### Table of density of states near the Fermi level and degree of spin polarisation near the Fermi level for crystals of three elements

This report covers 13 crystals of three elements. Their density of states near the Fermi level and degree of spin polarisation near the Fermi level were obtained from PBE calculations carried out with GPAW 26.7.0.

```
crystal       structure  DOS within 0.2 eV of the Fermi level (states/eV per atom)  degree of spin polarisation (%)
TiFeSn     half-Heusler                                                      0.983                             6.69
MnCoB              Fmmm                                                      0.824                             9.42
MnCrAs2           P-3m1                                                      0.631                            11.94
HfCr2N3          I4/mmm                                                      0.307                            19.72
Ni2PBr              R3m                                                      1.058                            34.14
Mn3GeC            Pm-3m                                                      0.674                            35.44
MnPC               Pmm2                                                      0.521                            38.01
Fe3Ni3Pt2          Pmmm                                                      0.681                            48.63
TiAl3Co4          Im-3m                                                      0.518                            52.42
Fe2Co3Cu3          P4mm                                                      0.838                            59.26
FeNiP             P-62m                                                      0.597                            63.29
CoNiCu             P3m1                                                      1.105                            68.32
MgCoO2             R-3m                                                      0.675                           100.00
```

Among these crystals, TiFeSn has the lowest degree of spin polarisation near the Fermi level, 6.69 %, while MgCoO2 has the highest degree of spin polarisation near the Fermi level, 100.00 %. In this table the density of states near the Fermi level and the degree of spin polarisation near the Fermi level show no clear relation to each other. For the 4 crystals that contain manganese, the degree of spin polarisation near the Fermi level averages 23.70 %, compared with 50.27 % for all the others.